In the table below, 8 crystals of space group R3m are listed together with their cohesive energies, which were calculated with AFQMC using the unnamed code with VASP 6.6.1. Relaxation of the crystal structures had been carried out with r2SCAN in advance. The mean atomic mass is included for reference. It is obtained from the formula, not from the calculations.

| crystal | mean atomic mass (u) | cohesive energy (eV/atom) |
|---|---|---|
| LiCSN | 16.25 | 4.679 |
| LiAlO2 | 16.48 | 5.407 |
| AlN | 20.49 | 5.823 |
| CuCSN | 30.41 | 4.622 |
| AgCSN | 41.49 | 4.313 |
| ZnAlPSe | 50.58 | 3.584 |
| ZnBeSe2 | 58.08 | 3.438 |
| AuCSN | 63.76 | 4.229 |

In this set, the cohesive energy is highest for AlN and lowest for ZnBeSe2, with values of 5.823 eV/atom and 3.438 eV/atom. For most entries, a higher mean atomic mass is accompanied by a lower cohesive energy. An exception is found in AlN and LiCSN: AlN has the higher mean atomic mass of the two (20.49 u against 16.25 u), yet its cohesive energy is higher than that of LiCSN (5.823 eV/atom against 4.679 eV/atom). Along CuCSN 4.622 eV/atom, AgCSN 4.313 eV/atom, AuCSN 4.229 eV/atom, where only one element moves down its group, each step is accompanied by a fall in the cohesive energy.